We calculated the volumes per atom for 11 crystals of space group I4/mmm that contain germanium using PBE in VASP, and the results are gathered in the table. Keep in mind that the mean atomic mass is simply worked out from the formula and is not an output of the calculations. PBE usually gives volumes slightly larger than measured, and so densities slightly too low.

```json
[
  {"crystal": "Sc2GeTe2", "mean atomic mass (u)": 83.5, "volume per atom (Å³)": 30.60},
  {"crystal": "GeSn2", "mean atomic mass (u)": 103.3, "volume per atom (Å³)": 24.91},
  {"crystal": "Si6Ge", "mean atomic mass (u)": 34.4, "volume per atom (Å³)": 17.47},
  {"crystal": "SiGe5", "mean atomic mass (u)": 65.2, "volume per atom (Å³)": 23.46},
  {"crystal": "Ge2Sb3Se", "mean atomic mass (u)": 98.3, "volume per atom (Å³)": 28.35},
  {"crystal": "Li3Ge4N", "mean atomic mass (u)": 40.7, "volume per atom (Å³)": 16.18},
  {"crystal": "IrSi2Ge2", "mean atomic mass (u)": 78.7, "volume per atom (Å³)": 23.12},
  {"crystal": "GeP5", "mean atomic mass (u)": 37.9, "volume per atom (Å³)": 18.34},
  {"crystal": "CaGe2N3", "mean atomic mass (u)": 37.9, "volume per atom (Å³)": 12.74},
  {"crystal": "K2Ge", "mean atomic mass (u)": 50.3, "volume per atom (Å³)": 39.46},
  {"crystal": "Si4Ge", "mean atomic mass (u)": 37.0, "volume per atom (Å³)": 15.59}
]
```

The largest volume per atom in the table belongs to K2Ge, at 39.46 Å³. At the other end, CaGe2N3 has the smallest volume per atom, at 12.74 Å³. Looking down the table, you will see that a higher mean atomic mass mostly comes with a larger volume per atom, although not in every case. The trend does not hold for K2Ge compared with GeSn2. Although K2Ge has the larger volume per atom, 39.46 Å³ against 24.91 Å³, its mean atomic mass of 50.3 u is lower than the 103.3 u of GeSn2. Si6Ge is another exception. Its volume per atom is larger than that of CaGe2N3 (17.47 Å³ against 12.74 Å³), yet its mean atomic mass, at 34.4 u, is lower than the 37.9 u of CaGe2N3.